**On the formation energy, mean nearest-neighbour distance and minimum direct gap of crystals that contain tin**

The table lists the formation energy, mean nearest-neighbour distance and minimum direct gap of 16 crystals that contain tin, calculated with rev-vdW-DF2 in VASP.

\begin{tabular}{lrrr}
\hline
crystal & formation energy (eV/atom) & mean nearest-neighbour distance (Å) & minimum direct gap (eV) \\
\hline
GeSnTeSe (P2\_1/m) & -0.22 & 2.732 & 0.45 \\
Sn2H2O (C2/m) & -0.34 & 2.003 & 0.36 \\
GeSnSb8S14 (P2/m) & -0.37 & 2.707 & 0.28 \\
Sn5Se7S3 (P3m1) & -0.38 & 2.692 & 0.78 \\
SnPS3 (C2/m) & -0.41 & 2.202 & 1.12 \\
ZnSn7Se8 (Cm) & -0.43 & 2.729 & 0.43 \\
PtSnS4 (P2/m) & -0.52 & 2.439 & 1.19 \\
ZrPtSnSe6 (R3) & -0.62 & 2.588 & 0.77 \\
HfPt2SnS8 (P2/m) & -0.76 & 2.443 & 1.07 \\
SnPbI2Br2 (R3m) & -0.98 & 3.103 & 2.04 \\
SiSnTe2F2 (Pmn2\_1) & -1.22 & 2.218 & 0.63 \\
ZnSnO2 (Imma) & -1.29 & 2.073 & 1.82 \\
SnPb3O4 (Pmm2) & -1.31 & 2.270 & 2.15 \\
GeSnO2 (Pma2) & -1.33 & 1.994 & 2.22 \\
ZnSn2O3 (P4mm) & -1.33 & 2.129 & 1.56 \\
CaSn2O3 (P4/nmm) & -1.88 & 2.250 & 1.59 \\
\hline
\end{tabular}

Where the minimum direct gap was larger, the formation energy was usually lower. This did not hold for SnPS3 and SiSnTe2F2. SnPS3 had a larger minimum direct gap (1.12 eV, against 0.63 eV for SiSnTe2F2), and yet its formation energy was higher: -0.41 eV/atom against -1.22 eV/atom.

SnPbI2Br2 and ZnSn2O3 likewise departed from the tendency. With 2.04 eV, SnPbI2Br2 had a larger minimum direct gap than ZnSn2O3, which had 1.56 eV, but the formation energy of SnPbI2Br2 (-0.98 eV/atom) was higher than that of ZnSn2O3 (-1.33 eV/atom). GeSnO2 had the largest minimum direct gap, 2.22 eV, and GeSnSb8S14 the smallest, 0.28 eV.